## Calculated volume per atom and band gap for crystals that contain scandium

The table below lists the volume per atom and band gap of 21 crystals that contain scandium, calculated with PBE in SIESTA. It was taken into account that PBE usually gives band gaps below the measured values. PBE usually gave volumes slightly larger than measured, and therefore densities slightly too low.

| crystal | structure | volume per atom (Å³) | band gap (eV) |
|---|---|---|---|
| ScGa3N4 | Pm-3m | 10.46 | 0.00 |
| ScMnO3 | R-3c | 10.76 | 0.00 |
| ScSiGe | I-4m2 | 19.01 | 0.00 |
| ScC2 | P6/mmm | 8.50 | 0.00 |
| Sc6InSnC2 | Fm-3m | 18.83 | 0.00 |
| ScZrRu6C2 | P4/mmm | 13.70 | 0.00 |
| Sc2GeTe2Se2 | Imm2 | 27.08 | 0.38 |
| Sc3GaInN5 | I4mm | 11.69 | 0.51 |
| YSc2Al2N5 | Cm | 11.13 | 0.59 |
| ScAlN2 | C2/m | 10.13 | 0.78 |
| ScCuS2 | P3m1 | 18.61 | 0.95 |
| YSc2Ga2N5 | R-3m | 11.51 | 1.00 |
| ScGaIn2N4 | P-42m | 14.77 | 1.28 |
| ScB3N4 | P3m1 | 7.74 | 1.63 |
| ScAlGaN3 | Imm2 | 10.07 | 1.63 |
| ScAlInN3 | Cm | 13.64 | 1.78 |
| ScGa3O6 | Cm | 11.09 | 2.38 |
| Na3ScI4F2 | I4/mmm | 43.07 | 2.52 |
| Sc2TiO5 | Cmc2_1 | 12.78 | 3.24 |
| ScZnAlO4 | R3m | 11.14 | 3.30 |
| ScPO4 | I-4 | 22.17 | 5.11 |

The upper end of the volume per atom range was 43.07 Å³, for Na3ScI4F2. The lower end was 7.74 Å³, for ScB3N4. No clear relation between the band gap and the volume per atom was found in this table.